# Calculated change in volume per atom and distance to the site's neighbours of point defects in crystals that contain silicon

We calculate the change in volume per atom and distance to the site's neighbours of 8 point defects in crystals that contain silicon with SG4, using VASP 6.6.1, and collect the results in the table below.

<table>
<tr><th>crystal</th><th>crystal structure</th><th>defect</th><th>change in volume (%)</th><th>mean distance to neighbours (Å)</th></tr>
<tr><td>Pt2Si</td><td>P-62m</td><td>16.7% Ni</td><td>-2.87</td><td>2.698</td></tr>
<tr><td>WSi2</td><td>P6_222</td><td>Pt-doped, cell of 27 atoms</td><td>1.59</td><td>2.634</td></tr>
<tr><td>ZnCuAgSiTe4</td><td>I-4</td><td>Ge-doped, cell of 32 atoms</td><td>0.63</td><td>2.632</td></tr>
<tr><td>SiC</td><td>R3m</td><td>3.12% Se</td><td>2.20</td><td>2.303</td></tr>
<tr><td>MgCu2SiSe4</td><td>Pmn2_1</td><td>S-doped, cell of 32 atoms</td><td>-1.13</td><td>2.284</td></tr>
<tr><td>Sc2Si2O7</td><td>C2/m</td><td>Lu-doped, cell of 33 atoms</td><td>1.31</td><td>2.228</td></tr>
<tr><td>SrSiO3</td><td>cubic perovskite</td><td>Sn-doped, cell of 40 atoms</td><td>4.53</td><td>1.998</td></tr>
<tr><td>Ca2SiO4</td><td>I4/mmm</td><td>Ga-doped, cell of 35 atoms</td><td>3.10</td><td>1.932</td></tr>
</table>

Crystals with a larger distance to the site's neighbours mostly have a smaller change in volume per atom. The tendency does not hold for Pt-doped WSi2 and S-doped MgCu2SiSe4. With 2.634 Å against 2.284 Å, Pt-doped WSi2 has the larger distance to the site's neighbours, yet its change in volume per atom (1.59 %) is larger than that of S-doped MgCu2SiSe4 (-1.13 %). Pt2Si with 16.7% Ni shows the largest distance to the site's neighbours in the table, at 2.698 Å, while Ga-doped Ca2SiO4 has the smallest, at 1.932 Å. SiC with 3.12% Se and S-doped MgCu2SiSe4 show that a similar distance to the site's neighbours (2.303 Å and 2.284 Å) can go with clearly different changes in volume per atom (2.20 % and -1.13 %).